Gap between filled and empty levels, outward shift of the neighbours and defect formation energy in a set of point defects in crystals that contain sulfur

Here we look at 16 point defects in crystals that contain sulfur. Their gap between filled and empty levels, outward shift of the neighbours and defect formation energy were calculated with PBEsol, using VASP, and are given in the table.

\begin{tabular}{lrrrrr}
\hline
crystal & crystal structure & defect & gap between filled and empty levels (eV) & mean outward shift of neighbours (Å) & defect formation energy (eV) \\
\hline
ZnHgS2 & R3m & Zn-on-Hg antisite, cell of 28 atoms & 0.51 & -0.180 & -1.394 \\
Zn4TeSe2S & P-42m & S-on-Se antisite, cell of 32 atoms & 1.00 & -0.093 & -0.204 \\
InTlS2 & R-3m & Tl vacancy, cell of 27 atoms & 0.00 & 0.012 & 0.983 \\
SnS2 & – & S vacancy, sheet, cell of 35 atoms & 0.67 & 0.091 & 1.134 \\
Zn3HgS4 & P3m1 & Hg-on-Zn antisite (site 1 of 6), cell of 48 atoms & 0.67 & 0.177 & 1.307 \\
Zn6TeSe3S2 & P3m1 & Zn vacancy (site 5 of 6), cell of 35 atoms & 0.00 & -0.243 & 1.550 \\
Sn4Se5S3 & Cm & Se-on-Sn antisite (next to 3 S and 3 Se), cell of 24 atoms & 0.25 & -0.033 & 1.732 \\
Zn6CdHgS8 & P3m1 & S vacancy (site 1 of 8), cell of 47 atoms & 0.83 & -0.375 & 1.882 \\
Hg2SeS & P3m1 & Hg vacancy (next to 1 S and 3 Se), cell of 35 atoms & 0.00 & -0.295 & 1.919 \\
Cd4Hg2Se3S3 & Cm & Se vacancy (next to 3 Cd and 1 Hg), cell of 23 atoms & 0.87 & -0.220 & 2.019 \\
CdS & rock salt & S vacancy, cell of 31 atoms & 0.00 & 0.076 & 2.197 \\
Hf4Te4SeS3 & – & Te vacancy (site 2 of 2), sheet, cell of 35 atoms & 0.00 & 0.334 & 2.214 \\
MgCd5Se3S3 & Pm & Se vacancy (next to 4 Cd), cell of 23 atoms & 1.45 & -0.283 & 2.627 \\
PdPtS4 & – & Pd vacancy, sheet, cell of 35 atoms & 0.45 & -0.157 & 2.825 \\
Li2S & antifluorite & S vacancy, cell of 47 atoms & 1.19 & 0.005 & 4.673 \\
KYSO & Pmm2 & O vacancy, cell of 31 atoms & 0.86 & 0.216 & 6.078 \\
\hline
\end{tabular}

Looking at the outward shift of the neighbours, the two ends are the Te vacancy in Hf4Te4SeS3 (0.334 Å) and the S vacancy in Zn6CdHgS8 (-0.375 Å). Knowing the gap between filled and empty levels of a crystal in this table does not tell us much about its outward shift of the neighbours.

The 4 crystals that contain cadmium have a mean outward shift of the neighbours of -0.200 Å, compared with -0.014 Å for the others. The Se vacancy in Cd4Hg2Se3S3 (0.87 eV) and the O vacancy in KYSO (0.86 eV) hardly differ in gap between filled and empty levels. Their outward shifts of the neighbours, however, are -0.220 Å and 0.216 Å.

For these neutral defects, the energies assume that atoms are exchanged with the pure elements.